This entry collects the Poisson's ratio and basal-plane thermal expansion coefficient at 300 K of 8 crystals that contain carbon. All values come from PET-OMAD-S calculations run in UPET.

| crystal | Poisson's ratio | basal-plane thermal expansion coefficient at 300 K (×10⁻⁶/K) |
|---|---|---|
| SiC (wurtzite) | 0.161 | 1.63 |
| GeSiC2 (P-4m2) | 0.183 | 2.56 |
| WC (WC type) | 0.218 | 3.84 |
| Zr2CN (P4/mmm) | 0.229 | 6.21 |
| TiTa3C4 (P4/mmm) | 0.261 | 6.38 |
| TiTaC2 (R-3m) | 0.241 | 7.37 |
| K2PdC2 (P-3m1) | 0.312 | 37.13 |
| Cs2PtC2 (P-3m1) | 0.330 | 42.42 |

The Poisson's ratio ranges from 0.161 for SiC to 0.330 for Cs2PtC2. As a rule, though with exceptions, a crystal whose basal-plane thermal expansion coefficient at 300 K is larger also has a higher Poisson's ratio. Not every pair follows it, however. For TiTaC2 the basal-plane thermal expansion coefficient at 300 K is 7.37 ×10⁻⁶/K and for TiTa3C4 it is 6.38 ×10⁻⁶/K, so TiTaC2 has the larger basal-plane thermal expansion coefficient at 300 K, but its Poisson's ratio of 0.241 is lower than the 0.261 found for TiTa3C4.